## Calculated formation energy and volume per atom of crystals of space group I4/mmm that contain nickel

To get a feel for how such data can be read, we start from a table of 9 crystals of space group I4/mmm that contain nickel. Their formation energy and volume per atom were calculated with SevenNet-0 in SevenNet. One column needs no calculation at all: the mean atomic mass comes straight from the formula of each crystal.

| crystal | mean atomic mass (u) | formation energy (eV/atom) | volume per atom (Å³) |
|---|---|---|---|
| VNi3 | 56.76 | -0.25 | 11.2 |
| MnNi4Ge3 | 63.45 | -0.12 | 12.4 |
| Ni3Pt2 | 113.25 | 0.09 | 13.0 |
| HfNi2Si2 | 70.41 | -0.78 | 13.6 |
| Ni5Au3 | 110.55 | 0.14 | 13.7 |
| ScNi2Si2 | 43.70 | -0.82 | 13.9 |
| YNi2Si2 | 52.49 | -0.87 | 15.0 |
| LaNi2P2 | 63.65 | -1.02 | 15.5 |
| LaNi2Si2 | 62.49 | -0.81 | 16.3 |

There is a clear inverse trend between the volume per atom and the formation energy. On the whole, the crystals with a larger volume per atom show a lower formation energy. An exception can be found in Ni5Au3 and VNi3. With 13.7 Å³, Ni5Au3 has a larger volume per atom than VNi3 with 11.2 Å³, yet its formation energy (0.14 eV/atom) is higher than the formation energy of VNi3 (-0.25 eV/atom). Looking only at the volume per atom, we could hardly tell Ni5Au3 (13.7 Å³) from ScNi2Si2 (13.9 Å³). Their formation energy, on the other hand, is clearly different, with 0.14 eV/atom and -0.82 eV/atom.